# Crystals of space group P4_32_12: calculated band gap, lattice parameter a and density

This table collects r2SCAN results for the band gap, lattice parameter a and density of 6 crystals of space group P4_32_12. I performed the calculations with the unnamed code.

```
crystal  band gap (eV)  a (Å)  density (g/cm³)
Ag2S             0.167  4.501            6.812
Cu2S             0.888  4.060            6.053
Ge               0.710  5.948            5.761
GeO2             4.199  4.983            3.934
Si               1.420  5.669            2.539
SiO2             6.343  4.983            2.322
```

Crystals with a higher density tend to have a smaller band gap. Compare Cu2S and Ge. The density of Cu2S is higher (6.053 g/cm³ against 5.761 g/cm³), but its band gap is larger (0.888 eV against 0.710 eV), contrary to the tendency. The density ranges from 2.322 g/cm³ for SiO2 to 6.812 g/cm³ for Ag2S.